Point defects in crystals that contain sulfur: distance to the site's neighbours and gap between filled and empty levels

Listed are 8 point defects in crystals that contain sulfur with their distance to the site's neighbours and gap between filled and empty levels, as calculated with HSE06+D3(BJ) in the unnamed code.

```
crystal  crystal structure                      defect  mean distance to neighbours (Å)  gap between filled and empty levels (eV)
SiS2             CdI2 type  Ge-doped, cell of 27 atoms                           2.3510                                      2.02
S                   P3_221  Li-doped, cell of 27 atoms                           2.5017                                      0.95
GeS2              P4_2/nmc  Br-doped, cell of 24 atoms                           2.5343                                      0.00
SnS2                P6_3mc  Cd-doped, cell of 54 atoms                           2.5890                                      0.36
NbS3                   P-1                    12.5% Zr                           2.5898                                      0.00
TiS2             CdI2 type  Sb-doped, cell of 27 atoms                           2.7936                                      0.00
HfS3                P2_1/m   I-doped, cell of 32 atoms                           2.8579                                      0.00
Hf2PtS6              P-3m1   I-doped, cell of 36 atoms                           2.8880                                      0.00
```

- A larger distance to the site's neighbours generally goes with a smaller gap between filled and empty levels in this set.
- One exception is Cd-doped SnS2 compared with Br-doped GeS2: its distance to the site's neighbours is larger (2.5890 Å against 2.5343 Å), but its gap between filled and empty levels is larger (0.36 eV against 0.00 eV).
- The distance to the site's neighbours ranges from 2.3510 Å for Ge-doped SiS2 to 2.8880 Å for I-doped Hf2PtS6.